What we had here were 8 crystals of space group Pm-3m, and for each of them we calculated the effective electron mass and band gap with PBEsol, using GPAW 26.7.0.

| crystal | electron mass (mₑ) | band gap (eV) |
|---|---|---|
| Mg3BiH3 | 0.2 | 0.879 |
| Ca3AsN | 0.2 | 0.661 |
| Na3AgBr4 | 0.3 | 1.117 |
| K3AuO | 0.3 | 0.489 |
| K3BrO | 0.3 | 0.931 |
| Cs3AgCl4 | 0.4 | 1.729 |
| CaZn3F8 | 0.4 | 3.723 |
| Ca4SeO3 | 0.5 | 2.640 |

When we lined up band gap against effective electron mass, the crystals with a larger band gap mostly had a larger effective electron mass too, though not in every case. Mg3BiH3 and K3AuO were among the cases that broke the trend. With 0.879 eV, Mg3BiH3 had a band gap that was larger than the 0.489 eV of K3AuO, and still its effective electron mass of 0.2 mₑ was smaller than the 0.3 mₑ of K3AuO.

We grouped together the 3 crystals that contain calcium. Their band gap averaged 2.341 eV, while the other crystals averaged 1.029 eV. The largest band gap in the table belonged to CaZn3F8 (3.723 eV), and the smallest band gap belonged to K3AuO (0.489 eV). With PBEsol, calculated band gaps usually come out smaller than the measured values.